The table lists the surface energy and mean nearest-neighbour distance of 8 films with (111) faces, calculated with PET-MAD-S 1.6+D3(BJ) in UPET.

| crystal | crystal structure | film | surface energy (J/m²) | mean nearest-neighbour distance (Å) |
|---|---|---|---|---|
| Cs2SnI6(111) | Fm-3m | 20.0 Å | 0.14 | 3.131 |
| Cs2SnBr6(111) | Fm-3m | 6.2 Å | 0.15 | 2.871 |
| CaCl2(111) | fluorite | 7.6 Å | 0.32 | 2.888 |
| Li2Te(111) | antifluorite | 14.9 Å | 0.39 | 2.758 |
| SrF2(111) | fluorite | 16.9 Å | 0.55 | 2.487 |
| Li2S(111) | antifluorite | 6.6 Å | 0.59 | 2.413 |
| Ag2O(111) | Pn-3m | 10.9 Å | 0.83 | 2.052 |
| Mg2Ge(111) | antifluorite | 11.1 Å | 0.87 | 2.713 |

On the whole, the surface energy falls as the mean nearest-neighbour distance rises, though not in every case. The tendency does not hold for Mg2Ge(111) and Li2S(111): the mean nearest-neighbour distance of Mg2Ge(111) is larger (2.713 Å against 2.413 Å), but its surface energy, 0.87 J/m², is higher than that of Li2S(111), 0.59 J/m². The surface energy of Mg2Ge(111), 0.87 J/m², is the highest in the table, and that of Cs2SnI6(111), 0.14 J/m², is the lowest.